Volume per atom and density of crystals that contain tin

For 12 crystals that contain tin, we calculated the volume per atom and density with optB88-vdW, using CP2K, and collect the results here. Unlike the other columns, the mean atomic mass follows directly from the formula.

\begin{tabular}{lrrrr}
\hline
crystal & structure & volume per atom (Å³) & density (g/cm³) & mean atomic mass (u) \\
\hline
SiGeSn2 & Pmm2 & 29.3 & 4.80 & 85 \\
Sn2AsF & Pmn2\_1 & 26.9 & 5.12 & 83 \\
GeSnO2 & P4mm & 17.4 & 5.33 & 56 \\
CdSnSb2 & I-42d & 36.9 & 5.35 & 119 \\
Hf2SnS6 & C2/m & 22.9 & 5.37 & 74 \\
SrSnO2 & P4mm & 18.0 & 5.51 & 60 \\
PtSnS4 & C2/m & 21.5 & 5.70 & 74 \\
SnSb2Te2Se2 & Cm & 31.7 & 5.79 & 111 \\
SiGe3SnPbN8 & Pm & 13.8 & 5.87 & 49 \\
PtSn2Se3S3 & Cm & 23.7 & 5.95 & 85 \\
WSnSe4 & Imma & 27.2 & 6.30 & 103 \\
AuSnAs & C2 & 26.3 & 8.21 & 130 \\
\hline
\end{tabular}

Of all entries, CdSnSb2 has the largest volume per atom, at 36.9 Å³, and SiGe3SnPbN8 the smallest, at 13.8 Å³. On the whole, entries whose volume per atom is larger also show a higher mean atomic mass. SiGeSn2 runs against this trend: its volume per atom is larger than that of AuSnAs (29.3 Å³ against 26.3 Å³), yet its mean atomic mass, at 85 u, is lower than the 130 u of AuSnAs. Taken as a group, the 3 crystals that contain germanium have a mean volume per atom of 20.2 Å³, while the others have one of 26.1 Å³.